# A comparison of electron affinity and minimum direct gap across films that contain copper

Here we consider 12 films that contain copper and report their electron affinity and minimum direct gap, which were calculated at the LDA level with VASP. The geometries were taken from an earlier relaxation with PBEsol.

```
crystal            crystal structure                     film  electron affinity (eV)  minimum direct gap (eV)
CuScO2(11-20)                      –  10 Å, Sc at the surface                     2.4                      2.3
ScAlCu2O4(010)                  C2/m                    7.6 Å                     2.7                      2.0
AlCuO2(11-20)               P6_3/mmc                    7.1 Å                     3.5                      1.6
CuH(11-20)                  wurtzite                    5.7 Å                     3.8                      1.5
Sc2InCu3O6(11-20)                  –  10 Å, In at the surface                     3.9                      1.1
SrCu2S2(101)                  I4/mmm                   10.7 Å                     4.1                      0.6
CuCl(110)                zinc blende                    5.6 Å                     4.1                      1.7
CuAgS(100)                      Cmcm                    7.8 Å                     4.4                      1.6
AlInCu2O4(11-20)               P-3m1                    7.7 Å                     4.5                      0.4
CuAgBrCl(11-20)                 P3m1                    7.9 Å                     4.7                      1.1
Cu2O(111)                      Pn-3m                    4.9 Å                     4.8                      0.8
Cu4SO(110)                     P-43m                    6.4 Å                     4.9                      1.0
```

The electron affinity and the minimum direct gap broadly move in opposite directions: where the electron affinity is larger, the minimum direct gap is usually smaller. Not every pair follows this pattern. Although CuAgBrCl(11-20) has a larger electron affinity than SrCu2S2(101), 4.7 eV versus 4.1 eV, its minimum direct gap of 1.1 eV is larger than that of SrCu2S2(101), which is 0.6 eV. Among these crystals, Cu4SO(110) has the largest electron affinity, at 4.9 eV, while CuScO2(11-20) has the smallest, at 2.4 eV.